### Properties of platinum-doped crystals: maximum atomic spin moment and substitution energy

Listed here are maximum atomic spin moment and substitution energy for 20 platinum-doped crystals. The values were obtained from calculations with PBEsol in the unnamed code.

| crystal | crystal structure | defect | max. spin moment of an atom (μB) | substitution energy (eV) |
|---|---|---|---|---|
| InNi3 | Cu3Au type | Pt-doped, cell of 32 atoms | 0.27 | -0.5 |
| Co3W | P6_3/mmc | Pt-doped, cell of 24 atoms | 0.36 | 0.0 |
| CuPN2 | I-42d | Pt-doped, cell of 32 atoms | 0.43 | 2.7 |
| LiNbO3 | R3c | Pt-doped, cell of 70 atoms | 0.64 | 7.0 |
| ZnS | zinc blende | Pt-doped, cell of 32 atoms | 0.74 | 3.2 |
| MgSe | zinc blende | Pt-doped, cell of 54 atoms | 0.82 | 4.3 |
| ZnO | wurtzite | Pt-doped, cell of 36 atoms | 0.95 | 5.4 |
| MgCo2 | P6_3/mmc | Pt-doped, cell of 36 atoms | 1.36 | -1.1 |
| CoNiCu4 | R-3m | Pt-doped, cell of 24 atoms | 1.48 | -0.4 |
| Co | hcp | Pt-doped, cell of 36 atoms | 1.69 | -0.1 |
| CoNi4Ru3 | P2/m | Pt-doped, cell of 32 atoms | 1.76 | 0.1 |
| Mn2Fe2Co | I4mm | Pt-doped, cell of 25 atoms | 2.41 | -0.1 |
| Cr2CuS4 | spinel | Pt-doped, cell of 28 atoms | 2.45 | 0.8 |
| FeNiCu | P3m1 | Pt-doped, cell of 27 atoms | 2.46 | -0.5 |
| FeCo3 | P4/mmm | Pt-doped, cell of 32 atoms | 2.49 | 0.0 |
| FeCoNi | I4mm | Pt-doped, cell of 27 atoms | 2.58 | -0.3 |
| Sr2TiFeO6 | P4/mmm | Pt-doped, cell of 40 atoms | 2.82 | 8.3 |
| FeNi3 | Cu3Au type | Pt-doped, cell of 32 atoms | 2.89 | -0.2 |
| MnNi | CsCl type | Pt-doped, cell of 32 atoms | 3.36 | -0.4 |
| BiFeO3 | R3c | Pt-doped, cell of 40 atoms | 3.53 | 2.8 |

Within this set, the substitution energy and the maximum atomic spin moment vary without a clear connection. The 4 crystals that contain oxygen have a mean substitution energy of 5.9 eV, against 0.5 eV for the remaining crystals. Of the listed crystals, Pt-doped Sr2TiFeO6 has the highest substitution energy, at 8.3 eV, and Pt-doped MgCo2 the lowest, at -1.1 eV.

All defects are taken as neutral. Their energies refer to atoms exchanged with the pure elements.